Results for crystals that contain sodium: mean nearest-neighbour distance and band gap

Below are the mean nearest-neighbour distance and band gap of 11 crystals that contain sodium, all calculated with revTPSS using VASP.

\begin{tabular}{lrrr}
\hline
crystal & structure & mean nearest-neighbour distance (Å) & band gap (eV) \\
\hline
NaCl & rock salt & 2.83 & 5.4 \\
Na2Ca2SbAs & Pmm2 & 2.94 & 0.0 \\
Na4AsI & I4/mmm & 3.16 & 0.0 \\
NaMgBi & P4/nmm & 3.09 & 0.3 \\
NaBi3 & Cu3Au type & 3.46 & 0.0 \\
Na3SbS4 & I-43m & 2.58 & 2.1 \\
NaSbSe2 & Pmmn & 2.84 & 0.2 \\
NaLaS2 & R-3m & 2.92 & 2.6 \\
Na2NbBiO6 & Fm-3m & 2.18 & 0.8 \\
NaBr & rock salt & 3.00 & 4.5 \\
NaHF2 & R-3m & 1.44 & 7.3 \\
\hline
\end{tabular}

Crystals with a larger mean nearest-neighbour distance mostly have a smaller band gap. NaBr does not follow this: its mean nearest-neighbour distance is larger than that of NaSbSe2 (3.00 Å against 2.84 Å), yet its band gap is larger (4.5 eV against 0.2 eV). The same kind of exception appears when I compare NaCl with Na2NbBiO6. The mean nearest-neighbour distance of NaCl is 2.83 Å and that of Na2NbBiO6 is 2.18 Å, so NaCl has the larger mean nearest-neighbour distance. Even so, the band gap of NaCl (5.4 eV) is larger than that of Na2NbBiO6 (0.8 eV). The 3 crystals that contain bismuth have a mean band gap of 0.4 eV, the others a mean of 2.8 eV.